## Calculated volume per atom and formation energy for crystals that contain tin

For 19 crystals that contain tin we calculated the volume per atom and formation energy with SevenNet-l3i5, using SevenNet, and the results are collected in the table below. The mean atomic mass is not a result of the calculations but follows directly from the formula.

```
crystal	structure	volume per atom (Å³)	formation energy (eV/atom)	mean atomic mass (u)
Sr2ZrSnO6	Amm2	14.3	-2.700	48.12
ZrHfSn2O8	Pm	12.2	-2.445	52.93
Sr2NbSnO6	P4/mmm	13.9	-2.438	48.29
ZrSnO4	I4_1/a	11.9	-2.412	45.66
BaZrSnPbO6	Pmm2	14.9	-2.309	65.05
SrAl2SnO6	P4/mmm	10.7	-2.255	35.63
SnSiO4	P321	19.9	-2.007	35.13
TaInSn2O6	P4/mmm	14.1	-1.696	62.92
Zn2GeSnO6	R3	10.9	-1.496	41.81
Ba2ZrSnSe6	P4/mmm	30.4	-1.219	95.84
SnPbBi2O6	P4/mmm	15.2	-0.754	83.99
MoSnTe2S2	Imm2	28.6	-0.367	89.00
Sn2Te5	C2/m	34.8	-0.115	125.06
CuAgAu2Sn4	P2/m	22.7	-0.101	130.02
Ag2Au6Sn	Imm2	18.8	-0.039	168.47
Mn6GeSn	P4/mmm	13.5	0.032	65.12
Ti3GeSnC3	P4/mmm	12.8	0.112	46.37
TiCr2Sn6	C222	21.0	0.164	96.01
Si6GeSn5	P31m	27.3	0.177	69.56
```

Sn2Te5 stands out with the largest volume per atom, 34.8 Å³, whereas the smallest value, 10.7 Å³, is found for SrAl2SnO6. On the whole, crystals with a higher mean atomic mass also tend to have a larger volume per atom, although the trend is not without exceptions. ZrHfSn2O8 and SnSiO4 run against this tendency. Although the mean atomic mass of ZrHfSn2O8 is higher, 52.93 u as against 35.13 u, its volume per atom (12.2 Å³) is smaller than that of SnSiO4 (19.9 Å³).